## Values of Fermi velocity, density of states near the Fermi level, formation energy and maximum zone-centre phonon frequency without LO shift across crystals of two elements

We ran r2SCAN calculations in the unnamed code on 8 crystals of two elements and collected their Fermi velocity, density of states near the Fermi level, formation energy and maximum zone-centre phonon frequency without LO shift in the table below.

| crystal | structure | mean Fermi velocity (×10⁵ m/s) | DOS within 0.2 eV of the Fermi level (states/eV per atom) | formation energy (eV/atom) | max. phonon at Γ, no LO shift (cm⁻¹) |
|---|---|---|---|---|---|
| NiSn | NiAs type | 7.239 | 0.501 | -0.21 | 257.45 |
| NbMo | CsCl type | 8.773 | 0.552 | -0.13 | 254.59 |
| CoCu | CsCl type | 3.461 | 0.866 | 0.31 | 271.81 |
| WMo | CsCl type | 6.597 | 0.468 | -0.01 | 187.26 |
| Pt3Rh | Cu3Au type | 3.584 | 1.706 | -0.01 | 203.29 |
| TaMo | CsCl type | 7.515 | 0.637 | -0.20 | 227.54 |
| Cu2C | antifluorite | 6.957 | 0.482 | 0.86 | 344.75 |
| FeMo | CsCl type | 4.461 | 0.719 | 0.22 | 200.48 |

Of all the entries, Cu2C has the highest maximum zone-centre phonon frequency without LO shift, at 344.75 cm⁻¹, and WMo has the lowest, at 187.26 cm⁻¹. In this table, the maximum zone-centre phonon frequency without LO shift and the formation energy show no clear relation to each other.